### Density and mean nearest-neighbour distance for a set of crystals that contain bismuth

In the table below are the density and mean nearest-neighbour distance of 13 crystals that contain bismuth. These values were not taken from elsewhere but calculated by us with PBE in VASP. Unlike the other columns, the mean atomic mass was not calculated but taken from the formula of each crystal.

| crystal | structure | mean atomic mass (u) | density (g/cm³) | mean nearest-neighbour distance (Å) |
|---|---|---|---|---|
| Sr7CaIn2Bi2 | Fmm2 | 108.42 | 4.4 | 3.401 |
| La2Y2Bi3Sb | P4/mmm | 150.54 | 7.4 | 3.227 |
| GeBi4 | I4/mmm | 181.71 | 10.2 | 3.218 |
| BiSb | P2_1/m | 165.37 | 7.9 | 2.994 |
| GeBiSbTe4 | P2 | 130.54 | 6.4 | 2.890 |
| TaNbBi2 | Cm | 172.95 | 12.4 | 2.886 |
| In6BiSb5 | P-4m2 | 125.56 | 5.6 | 2.884 |
| Ge4BiSb3Te10 | Pm | 118.93 | 6.0 | 2.868 |
| CaIn2BiP | P6_3mc | 101.93 | 5.6 | 2.852 |
| PdPtBiI | P3m1 | 159.34 | 11.0 | 2.852 |
| GaBiN2 | R-3m | 76.68 | 9.5 | 2.307 |
| Cs2VBiO4 | C2 | 73.72 | 4.8 | 2.201 |
| Si2Bi2O | I4/mmm | 98.03 | 5.3 | 2.136 |

As the mean atomic mass becomes higher, the density generally becomes higher as well, though a few crystals may depart from this pattern. The comparison between In6BiSb5 and GaBiN2 runs the other way. Although the mean atomic mass of In6BiSb5 is higher, at 125.56 u against 76.68 u, its density is lower, at 5.6 g/cm³ against 9.5 g/cm³.

Although the atoms of In6BiSb5 are heavier, it is the less dense of the two because they take up more room, with a volume per atom of 37.11 Å³ against 13.39 Å³ for GaBiN2. Since density is the mean atomic mass divided by the volume per atom, the larger volume accounts for the result. Of all the entries, TaNbBi2 shows the highest density, namely 12.4 g/cm³, and Sr7CaIn2Bi2 the lowest, namely 4.4 g/cm³. The 3 crystals that contain indium have a mean density of 5.2 g/cm³, against 8.1 g/cm³ for the remaining ones.